### Mean nearest-neighbour distance, maximum zone-centre phonon frequency without LO shift and formation energy of crystals that contain indium

The table listed the mean nearest-neighbour distance, maximum zone-centre phonon frequency without LO shift and formation energy of 18 crystals that contain indium, calculated with PET-OMat-S in UPET 0.3.1.

| crystal | mean nearest-neighbour distance (Å) | max. phonon at Γ, no LO shift (cm⁻¹) | formation energy (eV/atom) |
|---|---|---|---|
| InNiSn (Amm2) | 2.7519 | 157 | -0.0579 |
| Ga2InAsN2 (P3m1) | 2.0658 | 598 | -0.0915 |
| In2Ag (antifluorite) | 2.9104 | 115 | -0.0454 |
| AlIn6As5N2 (Cm) | 2.3780 | 470 | -0.0953 |
| InCuB2C2 (P-3m1) | 1.9529 | 1026 | 0.2962 |
| La3InSi (Pm-3m) | 3.0898 | 270 | -0.2606 |
| Y4InN5 (R-3m) | 2.4267 | 551 | -1.3861 |
| In3Cu3Bi2N2 (P4mm) | 2.3277 | 463 | 0.4155 |
| AlGaIn2AsP3 (Cm) | 2.4520 | 409 | -0.3458 |
| In4NiAu (P4/mmm) | 2.7439 | 169 | -0.1920 |
| In2NiCu2Pd (P-6m2) | 2.5944 | 210 | -0.0998 |
| Al5Ga2InN8 (P-42m) | 1.9324 | 772 | -1.0013 |
| InAuSn2 (P-3m1) | 2.9319 | 127 | -0.0651 |
| InNi3Bi (P-6m2) | 2.5473 | 238 | 0.0750 |
| GaIn5N6 (Pm) | 2.1097 | 586 | -0.0269 |
| Nb4Zn3In6Si3 (Pmm2) | 2.7715 | 290 | 0.0116 |
| InPdSi (I4mm) | 2.7191 | 237 | -0.1394 |
| In4Ag3Au (P3m1) | 2.9490 | 148 | -0.0109 |

No clear relation between the maximum zone-centre phonon frequency without LO shift and the formation energy appeared in this table.